## Results for crystals of space group Cmcm: entropy at 298 K, minimum direct gap and maximum zone-centre phonon frequency without LO shift

Calculated values of entropy at 298 K, minimum direct gap and maximum zone-centre phonon frequency without LO shift follow for 11 crystals of space group Cmcm. Method: PBEsol. Program: VASP.

```
crystal  entropy at 298 K (J/(K·mol of atoms))  minimum direct gap (eV)  max. phonon at Γ, no LO shift (cm⁻¹)
VAlO4                                    14.21                      3.1                                   979
VGaO4                                    17.22                      3.2                                   951
ScVO4                                    18.05                      3.0                                   936
VInO4                                    19.68                      3.1                                   933
Si                                       20.86                      0.5                                   528
K2AgP                                    40.84                      1.2                                   302
K2AuP                                    42.71                      0.8                                   321
KAuSe                                    48.91                      2.0                                   236
K2AuSb                                   49.89                      1.0                                   183
K2AuBi                                   53.21                      1.0                                   155
InBr                                     56.14                      0.9                                   100
```

The lowest entropy at 298 K is that of VAlO4, 14.21 J/(K·mol of atoms). The highest is that of InBr, 56.14 J/(K·mol of atoms). Crystals with a higher maximum zone-centre phonon frequency without LO shift mostly have a lower entropy at 298 K. Not every pair follows the tendency. K2AuP has a higher maximum zone-centre phonon frequency without LO shift than K2AgP (321 cm⁻¹ and 302 cm⁻¹), but its entropy at 298 K is higher (42.71 J/(K·mol of atoms) and 40.84 J/(K·mol of atoms)). The 4 crystals that contain vanadium have a mean entropy at 298 K of 17.29 J/(K·mol of atoms). The others average 44.65 J/(K·mol of atoms).